**Density and elastic constant C13 of crystals that contain tellurium**

The table lists 11 crystals that contain tellurium with their density and elastic constant C13. All values were calculated with MACE-MPA-0+D3(BJ) in MACE.

```
crystal              density (g/cm³)  C13 (GPa)
GaIn3Te2SeS (P3m1)               5.3       11.9
Y2Te2S (R-3m)                    5.3        7.4
Zn2Cd2TeSe3 (R3m)                5.5       32.5
CdHgTeSe (P3m1)                  6.7       26.6
Al8Te2Se3S3 (P3m1)               3.3       14.7
MnBi2Te2Se2 (R3m)                7.5       30.1
ZnHg4Te5 (I-4m2)                 7.4       36.6
Cs2Zn3TeN2 (P6/mmm)              4.4        0.9
As2Te2Se (R-3m)                  6.1       20.6
Sb2Te2Se (R3m)                   6.5       28.5
ZnTe (wurtzite)                  5.6       30.9
```

The table shows a trend. When the elastic constant C13 is higher, the density is mostly higher too. Among the departures from this tendency is Zn2Cd2TeSe3. Its elastic constant C13 of 32.5 GPa exceeds the 26.6 GPa of CdHgTeSe, whereas its density (5.5 g/cm³) is lower than the 6.7 g/cm³ found for CdHgTeSe.

Group the crystals that contain sulfur. There are 3 of them, with a mean density of 4.6 g/cm³. The others average 6.2 g/cm³. The density ranges from 3.3 g/cm³ for Al8Te2Se3S3 to 7.5 g/cm³ for MnBi2Te2Se2.